### Surface energy and mean nearest-neighbour distance of films with (110) faces

Let's look at 15 films with (110) faces. We use LAMMPS with EAM to calculate their surface energy and mean nearest-neighbour distance, and the table sums them up.

| crystal | crystal structure | film | surface energy (J/m²) | mean nearest-neighbour distance (Å) |
|---|---|---|---|---|
| Fe5Co2Ni3(110) | P2/m | 4.3 Å | 1.673 | 2.435 |
| Ta(110) | bcc | 11.7 Å | 1.966 | 2.799 |
| AlFeCo2(110) | P4/mmm | 8.1 Å | 1.659 | 2.459 |
| Ta5CoMo4(110) | P4/mmm | 9.0 Å | 2.144 | 2.702 |
| WMo3(110) | Cmme | 7.8 Å | 2.650 | 2.666 |
| FeCoNiPt(110) | Pmm2 | 6.3 Å | 2.216 | 2.485 |
| FeNi(110) | P4mm | 5.3 Å | 1.694 | 2.489 |
| NiAg3(110) | P4/mmm | 8.0 Å | 1.058 | 2.671 |
| Ru(110) | fcc | 12.0 Å | 2.902 | 2.689 |
| Nb(110) | bcc | 9.3 Å | 2.038 | 2.767 |
| Fe4Ni3(110) | C2/m | 3.9 Å | 1.840 | 2.393 |
| Ni3Pt(110) | P4/mmm | 5.6 Å | 2.220 | 2.497 |
| FeNi2Pt(110) | Imma | 8.5 Å | 2.175 | 2.502 |
| FeCo2Pt(110) | Pmmm | 4.2 Å | 2.278 | 2.503 |
| AgAu(110) | P4/mmm | 12.3 Å | 1.040 | 2.792 |

Sorting by mean nearest-neighbour distance doesn't sort the crystals by surface energy in any clear way.